### Computed effective hole mass, volume per atom and band gap across crystals that contain magnesium

For 14 crystals that contain magnesium, the effective hole mass, volume per atom and band gap were calculated with PBE+D3(BJ) using CP2K. The results are given below. The mean atomic mass is derived from the formula of each crystal and is not a calculated quantity.

| crystal | structure | mean atomic mass (u) | hole mass (mₑ) | volume per atom (Å³) | band gap (eV) |
|---|---|---|---|---|---|
| MgZn2CdSe4 | Cm | 73 | 0.292 | 25.222 | 1.19 |
| MgAg2GeS4 | I-4 | 55 | 0.610 | 22.244 | 1.16 |
| MgPb5Te3Se3 | P3m1 | 140 | 0.511 | 39.157 | 0.61 |
| MgHgS2 | P-4m2 | 72 | 0.343 | 24.354 | 1.09 |
| MgZn3CdO5 | Cm | 41 | 0.528 | 12.974 | 0.72 |
| MgZn3Si4N8 | P1 | 28 | 1.127 | 10.454 | 3.43 |
| MgGeAs2 | I-42d | 62 | 0.124 | 24.807 | 0.63 |
| Mg3SbAs | C2/m | 54 | 0.160 | 23.596 | 0.36 |
| CaMg2Bi2 | P-3m1 | 101 | 0.102 | 29.613 | 0.60 |
| Mg5TeSe2S2 | I-4m2 | 47 | 0.641 | 26.188 | 1.83 |
| BaCaMgTeO6 | F-43m | 43 | 1.120 | 13.074 | 1.72 |
| MgZn4O5 | R3m | 37 | 0.547 | 12.152 | 0.94 |
| Mg2GeSnO4 | Pm | 38 | 1.027 | 15.161 | 1.39 |
| MgZn4Se4S | Imm2 | 63 | 0.304 | 22.850 | 1.48 |

Crystals with a larger effective hole mass tend to have a larger band gap. The tendency does not hold for MgZn3CdO5 and MgZn2CdSe4. Although MgZn3CdO5 has the larger effective hole mass, 0.528 mₑ compared with 0.292 mₑ, its band gap of 0.72 eV is smaller than the 1.19 eV of MgZn2CdSe4. The effective hole mass of MgZn3Si4N8 (1.127 mₑ) is close to that of BaCaMgTeO6 (1.120 mₑ), whereas the band gap differs markedly, at 3.43 eV and 1.72 eV.